## Comparison of point defects in crystals that contain gallium by maximum shift of a host atom and density of states near the Fermi level

Listed are 8 point defects in crystals that contain gallium together with their maximum shift of a host atom and density of states near the Fermi level. The numbers come from calculations with PBE, run in VASP.

```json
[
  {"crystal": "Zr2Ga", "crystal structure": "I4/mcm", "defect": "Zr vacancy, cell of 23 atoms", "max. shift of a host atom (Å)": 0.906, "DOS within 0.4 eV of the Fermi level (states/eV per atom)": 1.07},
  {"crystal": "Ta6GaPb", "crystal structure": "Pm-3", "defect": "Ga vacancy, cell of 31 atoms", "max. shift of a host atom (Å)": 0.130, "DOS within 0.4 eV of the Fermi level (states/eV per atom)": 1.02},
  {"crystal": "GaSb", "crystal structure": "I-4m2", "defect": "Sb-on-Ga antisite, cell of 32 atoms", "max. shift of a host atom (Å)": 0.279, "DOS within 0.4 eV of the Fermi level (states/eV per atom)": 0.44},
  {"crystal": "LiGa4Ru", "crystal structure": "P4/mmm", "defect": "Li vacancy, cell of 23 atoms", "max. shift of a host atom (Å)": 0.089, "DOS within 0.4 eV of the Fermi level (states/eV per atom)": 0.40},
  {"crystal": "Ga2InBi3", "crystal structure": "P3m1", "defect": "Bi vacancy (next to 4 Ga), cell of 23 atoms", "max. shift of a host atom (Å)": 0.889, "DOS within 0.4 eV of the Fermi level (states/eV per atom)": 0.26},
  {"crystal": "AlGaSe3", "crystal structure": "R-3", "defect": "Al interstitial, cell of 31 atoms", "max. shift of a host atom (Å)": 0.613, "DOS within 0.4 eV of the Fermi level (states/eV per atom)": 0.20},
  {"crystal": "AlGaAsN", "crystal structure": "R3m", "defect": "Al vacancy, cell of 27 atoms", "max. shift of a host atom (Å)": 0.564, "DOS within 0.4 eV of the Fermi level (states/eV per atom)": 0.15},
  {"crystal": "Ga2SbP", "crystal structure": "P3m1", "defect": "Sb-on-P antisite, cell of 36 atoms", "max. shift of a host atom (Å)": 0.223, "DOS within 0.4 eV of the Fermi level (states/eV per atom)": 0.07}
]
```

Of all entries, the Zr vacancy in Zr2Ga has the largest maximum shift of a host atom (0.906 Å) and the Li vacancy in LiGa4Ru has the smallest maximum shift of a host atom (0.089 Å). Knowing the density of states near the Fermi level of a crystal here tells you little about its maximum shift of a host atom, because the two do not track each other in any clear way.